Table of mean nearest-neighbour distance, lattice parameter c and refractive index for crystals of space group C2

The data cover 6 crystals of space group C2. For each one the table gives the mean nearest-neighbour distance, lattice parameter c and refractive index. We calculated them with r2SCAN, using the unnamed code.

| crystal | mean nearest-neighbour distance (Å) | c (Å) | long-wavelength refractive index |
|---|---|---|---|
| Si2SnO6 | 1.652 | 5.66 | 1.6 |
| Ag2BiSbO4 | 2.062 | 5.61 | 2.4 |
| Na2BiSbO4 | 2.108 | 5.72 | 2.1 |
| K2BiSbO4 | 2.191 | 5.79 | 1.9 |
| KInP2S7 | 2.208 | 6.44 | 2.1 |
| Cs2BiSbO4 | 2.266 | 5.78 | 1.9 |

- The largest mean nearest-neighbour distance belongs to Cs2BiSbO4 (2.266 Å). The smallest mean nearest-neighbour distance belongs to Si2SnO6 (1.652 Å).
- Sorting by lattice parameter c roughly sorts by mean nearest-neighbour distance too. Crystals with a larger lattice parameter c mostly have a larger mean nearest-neighbour distance.
- The trend does not hold for Si2SnO6 and Ag2BiSbO4. Lattice parameter c: 5.66 Å for Si2SnO6, 5.61 Å for Ag2BiSbO4. Mean nearest-neighbour distance: 1.652 Å for Si2SnO6, 2.062 Å for Ag2BiSbO4. So Si2SnO6 has the larger lattice parameter c, but its mean nearest-neighbour distance is smaller.